We calculated the density of states near the Fermi level, distance to the site's neighbours and change in volume per atom of 12 point defects in crystals that contain niobium with r2SCAN+D3(BJ), using the unnamed code, and collect the results in the table below.

| crystal | crystal structure | defect | DOS within 0.4 eV of the Fermi level (states/eV per atom) | mean distance to neighbours (Å) | change in volume (%) |
|---|---|---|---|---|---|
| Nb3In | Pm-3n | Ge-doped, cell of 32 atoms | 1.177 | 2.8579 | −1.015 |
| NbMoS4 | Cm | P-doped, cell of 36 atoms | 0.490 | 2.4232 | −0.330 |
| NbW2MoSe8 | P3m1 | In-doped, cell of 48 atoms | 0.343 | 2.6590 | 1.875 |
| NbS2 | CdI2 type | 5.56% Se | 0.474 | 2.6398 | 0.975 |
| NbSe2 | P6_3/mmc | Sb-doped, cell of 24 atoms | 0.578 | 2.7554 | 3.117 |
| NbTe2 | CdI2 type | 12.5% Bi | 0.616 | 2.9229 | −1.485 |
| Nb3Si | Pm-3n | Sn-doped, cell of 32 atoms | 0.996 | 2.9297 | 1.647 |
| NbAu2 | P6/mmm | Zr-doped, cell of 27 atoms | 0.320 | 2.9895 | 0.679 |
| NbSeS | Pm | 25% Bi | 0.407 | 2.7984 | 8.423 |
| Nb2PdSe2S4 | C2/m | Ga-doped, cell of 45 atoms | 0.152 | 2.4124 | 0.619 |
| TiNbAl6 | C2/m | Ga-doped, cell of 24 atoms | 0.296 | 2.7985 | −0.225 |
| Nb2GaC | P6_3/mmc | Zn-doped, cell of 32 atoms | 0.380 | 2.9701 | 0.058 |

The distance to the site's neighbours does not follow the density of states near the Fermi level in any clear way across the table. The mean distance to the site's neighbours is 2.5684 Å among the 4 crystals that contain sulfur and 2.8604 Å among the remaining ones.